The table below lists the density, lattice parameter b and effective electron mass of 6 crystals of space group P-1 that contain chlorine, as calculated with r2SCAN+D3(BJ) in VASP 6.6.1.

<table>
<tr><th>crystal</th><th>density (g/cm³)</th><th>b (Å)</th><th>electron mass (mₑ)</th></tr>
<tr><td>PdH12C12N2Cl4</td><td>2.1</td><td>7.0854</td><td>0.97</td></tr>
<tr><td>PCl2</td><td>2.1</td><td>6.2854</td><td>1.23</td></tr>
<tr><td>PtH12C12N2Cl4</td><td>2.5</td><td>7.1241</td><td>0.89</td></tr>
<tr><td>SbI3Cl8</td><td>3.5</td><td>7.0558</td><td>2.06</td></tr>
<tr><td>HfSnCl8</td><td>3.6</td><td>7.2678</td><td>1.97</td></tr>
<tr><td>Cd3Br4Cl2</td><td>4.9</td><td>6.8182</td><td>0.32</td></tr>
</table>

Sorting the table by lattice parameter b does not bring the density into any recognisable order. Of the crystals in the table, HfSnCl8 has the largest lattice parameter b, at 7.2678 Å, and PCl2 the smallest lattice parameter b, at 6.2854 Å.